For 7 crystals of four elements, the table gives the formation energies as calculated with r2SCAN in VASP. Mean atomic masses are obtained from the formulas alone and are not results of the calculations.

| crystal | structure | formation energy (eV/atom) | mean atomic mass (u) |
|---|---|---|---|
| ZrTiV2Si4 | Pm | -0.5743 | 44.2 |
| Ge4TeSe2S5 | Cm | -0.1529 | 61.4 |
| HgPb2TeSe2 | Immm | -0.4047 | 150.1 |
| Cs4GeSnI12 | R-3m | -1.1581 | 124.8 |
| Mg4ZrHfO8 | C2/m | -3.3180 | 35.4 |
| Ga5SbAsP3 | R3m | -0.3950 | 63.8 |
| GaInBiAs | R3m | -0.2084 | 117.1 |

No clear relation between formation energy and mean atomic mass appears in these data. Ge4TeSe2S5 has the highest formation energy in the table (-0.1529 eV/atom), and Mg4ZrHfO8 has the lowest formation energy (-3.3180 eV/atom).